Maximum gap near the Fermi level and maximum atomic spin moment across point defects in crystals that contain oxygen

The table lists the maximum gap near the Fermi level and maximum atomic spin moment of 8 point defects in crystals that contain oxygen, calculated with HSE06 in VASP. The structures used here are those obtained from an earlier relaxation with PBEsol.

```
crystal    crystal structure                               defect  max. gap near the Fermi level (eV)  max. spin moment of an atom (μB)
WO3                  P-42_1m                               25% Bi                                 0.8                             0.216
CoAgO2                  R-3m  Co-on-Ag antisite, cell of 28 atoms                                 1.9                             2.088
Cr2CoO4               spinel  Cr-on-Co antisite, cell of 28 atoms                                 1.9                             3.595
CeO2                fluorite    Cu interstitial, cell of 25 atoms                                 2.4                             0.146
SiO2                  P6_322                             8.33% Sb                                 3.1                             0.256
NiO                     R-3m            S-doped, cell of 28 atoms                                 4.1                             1.648
Zr2HfTiO8              P-42m           La-doped, cell of 24 atoms                                 4.2                             0.288
TiO2                  P3_121           Nb-doped, cell of 27 atoms                                 4.5                             0.373
```

The maximum atomic spin moment and the maximum gap near the Fermi level of these crystals do not appear to be related in any systematic way.